Calculated mean nearest-neighbour distance, density of states near the Fermi level and density of crystals that contain zinc

Using VASP at the PBEsol level, the mean nearest-neighbour distance, density of states near the Fermi level and density were obtained for 10 crystals that contain zinc. They are listed below.

```
crystal      structure  mean nearest-neighbour distance (Å)  DOS within 0.2 eV of the Fermi level (states/eV per atom)  density (g/cm³)
ZnAuP3            C2/m                               2.2787                                                       0.25            6.579
Zn4CdAu2Pt        R-3m                               2.6346                                                       0.27           12.950
CaZn2Pb2        P4/nmm                               2.8712                                                       0.29            7.783
Zn3In       Cu3Au type                               2.8803                                                       0.30            7.640
Zn4CuO5          I-4m2                               1.9652                                                       0.30            5.737
ZnCrTe2           R-3m                               2.7824                                                       0.45            6.924
Sr5Zn4Al        P4/mmm                               3.3119                                                       0.65            4.268
ZnNiTe2            R3m                               2.4946                                                       0.76            6.340
Sc6ZnInC2       P4/mmm                               2.4253                                                       0.79            4.365
ZnCrFeHg          P4mm                               2.6122                                                       0.84           10.582
```

Sr5Zn4Al has the largest mean nearest-neighbour distance in the table (3.3119 Å) and Zn4CuO5 the smallest (1.9652 Å). No clear link between the density and the mean nearest-neighbour distance can be seen here.